## Point defects in crystals that contain silicon, calculated maximum gap near the Fermi level and distance to the site's neighbours

We calculated maximum gap near the Fermi level and distance to the site's neighbours for 9 point defects in crystals that contain silicon with PBEsol, using VASP. The table gives the results.

\begin{tabular}{lrrrr}
\hline
crystal & crystal structure & defect & max. gap near the Fermi level (eV) & mean distance to neighbours (Å) \\
\hline
SrCaSi & Pnma & 25\% As & 0.33 & 3.2672 \\
Si9Ge & I-4 & Bi-doped, cell of 40 atoms & 0.34 & 2.6523 \\
SnSiO4 & Cmmm & F-doped, cell of 24 atoms & 1.20 & 2.2006 \\
SiGeO4 & C222\_1 & Sb-doped, cell of 24 atoms & 2.28 & 1.9831 \\
SiGe3O8 & Immm & 11.1\% B & 2.45 & 1.9664 \\
Si3Ge3N8 & P-6 & In-doped, cell of 28 atoms & 2.73 & 2.0332 \\
Si5GeN8 & I-4 & 20\% Al & 3.00 & 1.8568 \\
SiO2 & Fddd & Sb-doped, cell of 36 atoms & 3.58 & 1.9700 \\
Si3N4 & I-43d & O-doped, cell of 28 atoms & 3.66 & 1.8215 \\
\hline
\end{tabular}

In most cases, the maximum gap near the Fermi level decreases as the distance to the site's neighbours increases. In-doped Si3Ge3N8 departs from this. Its distance to the site's neighbours is larger than that of Sb-doped SiGeO4 (2.0332 Å against 1.9831 Å), yet its maximum gap near the Fermi level is larger (2.73 eV against 2.28 eV).